The formation energy, minimum direct gap and effective electron mass of crystals of space group P3m1

In this section we turn to 11 crystals of space group P3m1, whose formation energy, minimum direct gap and effective electron mass were calculated with r2SCAN+D3(BJ) using GPAW and are set out in the table below. The mean atomic mass is listed alongside the calculated values, although it follows simply from the composition given by the formula.

| crystal | formation energy (eV/atom) | minimum direct gap (eV) | mean atomic mass (u) | electron mass (mₑ) |
|---|---|---|---|---|
| MgZn2S3 | −1.25 | 2.99 | 41.9 | 0.2 |
| GaIn3S4 | −0.76 | 1.27 | 67.8 | 0.2 |
| In8Te4Se3S | −0.54 | 0.40 | 106.1 | 0.1 |
| In8TeSe4S3 | −0.66 | 0.57 | 91.1 | 0.1 |
| SiSnSe3S | −0.42 | 1.34 | 69.3 | 0.4 |
| K2ZnSiH8 | −0.06 | 2.77 | 15.0 | 0.9 |
| GeSnS4 | −0.46 | 1.22 | 53.3 | 0.4 |
| Mo4TeSe4S3 | −0.79 | 0.68 | 77.0 | 0.6 |
| Zn2PI | −0.44 | 1.26 | 72.2 | 0.2 |
| MgCdPI | −0.61 | 0.84 | 73.6 | 0.1 |
| AlGaSeS | −0.84 | 2.16 | 51.9 | 0.5 |

The minimum direct gap and the mean atomic mass tend to run in opposite directions: where the minimum direct gap is larger, the mean atomic mass is mostly lower. The tendency does not hold everywhere. Compared with GeSnS4, SiSnSe3S has the larger minimum direct gap (1.34 eV against 1.22 eV) but a mean atomic mass that is higher, 69.3 u against 53.3 u.